Computed formation energy, shear modulus and volume per atom across crystals that contain germanium

This table brings together the formation energy, shear modulus and volume per atom of 16 crystals that contain germanium. The numbers come from calculations with MACE-MPA-0 in MACE. Mean atomic masses are included for reference. They come from the formulas, not from the calculations.

```
crystal            structure  formation energy (eV/atom)  shear modulus (GPa)  mean atomic mass (u)  volume per atom (Å³)
MgZnGeO4          I2_12_12_1                      -2.076                   37                 32.33                  12.6
Ti2SiGe               Pmc2_1                      -0.665                   78                 49.11                  15.4
Pd6Si2Ge               P-62m                      -0.618                   43                 85.26                  14.8
Pt2SiGe               Pmn2_1                      -0.586                   54                122.72                  16.0
Co3PdSi3Ge                Pm                      -0.456                   73                 55.01                  12.8
Co2Pt2SiGe3               Pm                      -0.402                   65                 94.25                  14.6
Cd2Cu2Ag2GeSnSe8          C2                      -0.350                   14                 86.92                  26.4
Ni3MoSi2Ge2               Pm                      -0.310                   65                 59.18                  13.6
Ir4SiGe3                  Cm                      -0.294                   72                126.86                  16.0
Mn3Co2IrGe6             Cmmm                      -0.180                   76                 75.89                  15.0
Ge4SnPb                 P2_1                       0.101                   24                102.74                  27.9
Si2Ge5Sn2Pb               C2                       0.109                   21                 86.39                  26.2
Ge4SnPb3               P-43m                       0.200                   13                128.85                  31.3
Si3Ge2PbC6              P31m                       0.318                  101                 42.40                  12.6
Si2Ge2PbC               Imm2                       0.405                   17                 70.11                  21.7
GeSnPb5C5                 Cm                       1.176                   34                107.28                  20.2
```

Among these crystals, Si3Ge2PbC6 has the highest shear modulus, at 101 GPa, while Ge4SnPb3 has the lowest shear modulus, at 13 GPa. As a rule, though not without exceptions, a crystal with a larger volume per atom in this table has a lower shear modulus. Not every crystal fits, though. Ti2SiGe has a volume per atom of 15.4 Å³ against 12.6 Å³ for MgZnGeO4, but its shear modulus, at 78 GPa, is higher than the 37 GPa of MgZnGeO4. We also see an exception in Ir4SiGe3 compared with Pd6Si2Ge. At 16.0 Å³, Ir4SiGe3 has a larger volume per atom than Pd6Si2Ge (14.8 Å³), but a higher shear modulus (72 GPa against 43 GPa). MgZnGeO4 and Co3PdSi3Ge have nearly the same volume per atom (12.6 Å³ and 12.8 Å³), but their values of shear modulus differ clearly: 37 GPa against 73 GPa. The 5 crystals that contain tin have a mean shear modulus of 21 GPa, compared with 62 GPa for the rest.